The data cover 8 films with (100) faces. For each one the table gives the minimum direct gap, ionisation energy, surface energy and mean nearest-neighbour distance. We calculated them with optB88-vdW, using CP2K.

| crystal | crystal structure | film | minimum direct gap (eV) | ionisation energy (eV) | surface energy (J/m²) | mean nearest-neighbour distance (Å) |
|---|---|---|---|---|---|---|
| TiO2(100) | I4_1/amd | 7.6 Å | 2.8 | 7.50 | 0.8 | 1.8657 |
| RbAuI3(100) | C2/m | 11.7 Å | 0.6 | 5.19 | 0.2 | 2.9039 |
| HfNF(100) | Pmn2_1 | 8.3 Å | 2.0 | 4.56 | 2.2 | 2.0173 |
| HfSnO4(100) | Cmmm | 13.5 Å | 1.3 | 7.78 | 1.1 | 2.0338 |
| ZrO2(100) | P4_2/nmc | 3.6 Å | 3.6 | 6.61 | 1.2 | 2.0044 |
| Sc2GeTe2Se2(100) | Imm2 | 8.5 Å | 0.6 | 4.91 | 0.4 | 2.6872 |
| SrS3(100) | Aea2 | 13.5 Å | 0.9 | 4.73 | 0.5 | 2.3355 |
| NaBF4(100) | Cmcm | 6.8 Å | 8.0 | 9.74 | 0.3 | 1.5635 |

Among these crystals, the mean nearest-neighbour distance of RbAuI3(100) is largest, at 2.9039 Å. The mean nearest-neighbour distance of NaBF4(100) is smallest, at 1.5635 Å. Sorting by mean nearest-neighbour distance roughly reverses the order by minimum direct gap. Crystals with a larger mean nearest-neighbour distance mostly have a smaller minimum direct gap. ZrO2(100) is an exception. Its mean nearest-neighbour distance is larger than that of TiO2(100) (2.0044 Å against 1.8657 Å). Yet its minimum direct gap is larger: 3.6 eV against 2.8 eV.